## Films with (100) faces that contain phosphorus compared by band gap and electron affinity

The table lists the band gap and electron affinity of 12 films with (100) faces that contain phosphorus, calculated with HSE06@PBE in GPAW. Structures: relaxed with PBE before the calculations reported here.

| crystal | crystal structure | film | band gap (eV) | electron affinity (eV) |
|---|---|---|---|---|
| Al4Ga2As3P3(100) | – | 8 Å, P at the surface | 1.93 | 3.9 |
| Al3B2P5(100) | Imm2 | 7.2 Å | 1.68 | 4.3 |
| Al4GaP5(100) | I-4 | 4.4 Å | 1.32 | 4.9 |
| Al2Ga3AsP4(100) | Imm2 | 3.9 Å | 2.72 | 3.4 |
| Al3Ga2As3P2(100) | Imm2 | 4.0 Å | 2.61 | 3.5 |
| Al2GaP2N(100) | I-4m2 | 5.5 Å | 0.93 | 4.4 |
| In3AsP2(100) | I-4m2 | 8.5 Å | 1.59 | 3.9 |
| Ga4In2SbAsP4(100) | – | 8 Å, Sb at the surface | 1.79 | 3.6 |
| Ga5SbP4(100) | Imm2 | 6.0 Å | 0.99 | 4.6 |
| Al3AsP2(100) | I-4m2 | 9.9 Å | 1.58 | 4.4 |
| Al6Sb2AsP3(100) | C2 | 6.1 Å | 1.00 | 4.7 |
| Li3PS4(100) | I-42m | 11.2 Å | 3.29 | 3.2 |

- The largest electron affinity belongs to Al4GaP5(100), at 4.9 eV, and the smallest electron affinity to Li3PS4(100), at 3.2 eV.
- As a tendency, the electron affinity is smaller where the band gap is larger.
- Compare Al4GaP5(100) and Al2GaP2N(100): Al4GaP5(100) has the larger band gap (1.32 eV, 0.93 eV), but the larger electron affinity (4.9 eV, 4.4 eV).